Crystals of three elements: calculated band gaps

The table below contains 11 crystals of three elements, together with their band gaps as calculated in PySCF 2.15.1 with PBE0. Prior to the calculations, each crystal structure had been relaxed with LDA. The column of mean atomic mass requires no calculation, as it is determined by the formula.

```
crystal          structure  mean atomic mass (u)  band gap (eV)
Hg4Te3Se             P-43m                 158.0          0.000
Al2BiSb              P-4m2                  96.2          1.852
GaIn3As4             P-43m                  89.2          1.310
Cd2SeS              Pmn2_1                  84.0          2.422
GaInAs2              P-4m2                  83.6          1.438
In3AsP2               P3m1                  80.2          1.666
In4AsP3               Amm2                  78.4          1.790
Ga3InAs4             P-43m                  78.0          1.764
Ga4SbP3              P-43m                  61.7          1.859
BaZrO3    cubic perovskite                  55.3          5.418
ScInN2                Pmmn                  46.9          3.637
```

The band gap is largest for BaZrO3, at 5.418 eV, and smallest for Hg4Te3Se, at 0.000 eV. The mean atomic mass broadly runs against the band gap: where the band gap is larger, the mean atomic mass is mostly lower. The tendency does not hold for every pair. For Cd2SeS, the band gap is larger than for Ga3InAs4 (2.422 eV and 1.764 eV), but the mean atomic mass is higher (84.0 u and 78.0 u).